Crystals of space group Cmcm: formation energy, volume per atom and density

The 14 crystals of space group Cmcm in the table below are compared by their formation energy, volume per atom and density. Every entry is a calculated value, obtained with SevenNet-l3i5 as implemented in SevenNet 0.13.0. Calculations of this kind cannot show whether all of these crystals can actually be made, and some of them exist only on paper.

| crystal | formation energy (eV/atom) | volume per atom (Å³) | density (g/cm³) |
|---|---|---|---|
| Mg3CdF8 | −3.22 | 12.5 | 3.74 |
| YAlGe | −0.67 | 20.6 | 5.07 |
| Ag2SiO3 | −1.38 | 15.5 | 5.22 |
| SrZnTeO | −1.48 | 22.5 | 5.48 |
| CaIrS3 | −0.88 | 19.0 | 5.74 |
| Cu2O | −0.32 | 13.3 | 5.96 |
| SrBiBrO2 | −1.98 | 22.2 | 6.11 |
| SrRuO3 | −1.74 | 12.5 | 6.30 |
| YBiSeO2 | −2.00 | 18.8 | 7.23 |
| ThCdSe3 | −1.24 | 26.4 | 7.33 |
| Hf3Co2Ge3 | −0.68 | 16.2 | 11.14 |
| Ru2Re | −0.12 | 14.3 | 15.00 |
| Re3C | 0.10 | 12.7 | 18.68 |
| Re3B | −0.21 | 12.6 | 18.74 |

The volume per atom does not appear to follow the density in any recognisable way here. The relation between these quantities is straightforward: density is the mean atomic mass over the volume per atom. For mass in u and volume in Å³, the conversion to g/cm³ requires a factor of 1.6605. Similar densities of 7.23 g/cm³ and 7.33 g/cm³ conceal a clear difference in volume per atom between YBiSeO2 and ThCdSe3: 18.8 Å³ compared with 26.4 Å³. Averaged over the 3 crystals that contain rhenium, the volume per atom is 13.2 Å³. For the remainder, the average is 18.1 Å³.